### Calculated degree of spin polarisation near the Fermi level and formation energy of crystals that contain iron

We calculated the degree of spin polarisation near the Fermi level and formation energy of 11 crystals that contain iron with PBEsol, using VASP 6.6.1, and the results are given below. Unlike the other columns, the mean atomic mass was fixed by the formula alone.

```
crystal           structure  degree of spin polarisation (%)  mean atomic mass (u)  formation energy (eV/atom)
NdFeO3     cubic perovskite                               58                  49.6                     -2.3859
LiFeO2             I4_1/amd                               49                  23.7                     -1.6109
CsFe2SiAs              I4mm                               67                  69.5                     -0.1290
Fe4Si3Pb                 R3                               75                  64.4                     -0.1287
Fe2CoPt2               I4mm                               49                 112.2                     -0.1145
Fe3NiPdPt              Amm2                               48                  88.0                     -0.0969
Mn3Ga2Fe3              Amm2                               31                  59.0                     -0.0769
Fe2CS                Pmc2_1                                5                  38.9                     -0.0678
GdMgFe4               F-43m                               30                  67.5                      0.0282
Fe3Ag3Se4                Cm                               45                  80.7                      0.0799
In2FeCu4W              R-3m                               40                  90.4                      0.3553
```

- As a tendency, crystals with a higher degree of spin polarisation near the Fermi level showed a lower formation energy.
- This did not hold for In2FeCu4W and Fe2CS. In2FeCu4W had a higher degree of spin polarisation near the Fermi level (40 %, against 5 % for Fe2CS), and yet its formation energy was higher: 0.3553 eV/atom against -0.0678 eV/atom.
- At the top of the range in degree of spin polarisation near the Fermi level stood Fe4Si3Pb with 75 %, and at the bottom Fe2CS with 5 %.

Some of these crystals exist only on paper, and the calculations did not show whether all of them can be made.